Below are calculated values for 10 crystals of three elements. The table gives the effective electron mass, longitudinal speed of sound, elastic constant C11 and effective hole mass, computed with r2SCAN+D3(BJ) in the unnamed code.

| crystal | structure | electron mass (mₑ) | longitudinal speed of sound (km/s) | C11 (GPa) | hole mass (mₑ) |
|---|---|---|---|---|---|
| CdSnP2 | I-42d | 0.075 | 4.763 | 94.99 | 0.2 |
| Sc2ZnO4 | spinel | 0.479 | 7.890 | 250.59 | 1.0 |
| La2ReO5 | P4/n | 1.168 | 5.242 | 244.88 | 2.1 |
| Al2AsP | R3m | 0.322 | 6.951 | 159.35 | 0.3 |
| ScInN2 | R-3m | 0.729 | 7.476 | 408.09 | 0.4 |
| In2AsP | R3m | 0.041 | 4.536 | 114.27 | 0.1 |
| Sc3In2N5 | I4/mmm | 0.301 | 7.996 | 410.72 | 0.5 |
| Sr6GaN5 | P6_3/mcm | 0.331 | 4.995 | 127.43 | 2.0 |
| ScGaN2 | P3m1 | 0.226 | 7.301 | 270.69 | 2.6 |
| BeSnP2 | I-42d | 0.326 | 6.234 | 135.89 | 0.2 |

As a tendency, the longitudinal speed of sound is higher in crystals whose elastic constant C11 is higher. An exception to the trend: La2ReO5 has a higher elastic constant C11 than Al2AsP (244.88 GPa against 159.35 GPa), but a lower longitudinal speed of sound (5.242 km/s against 6.951 km/s). The mean elastic constant C11 is 335.02 GPa for the 4 crystals that contain scandium, and 146.13 GPa for the others. Sc3In2N5 has the highest elastic constant C11 in the table, 410.72 GPa. CdSnP2 has the lowest, 94.99 GPa.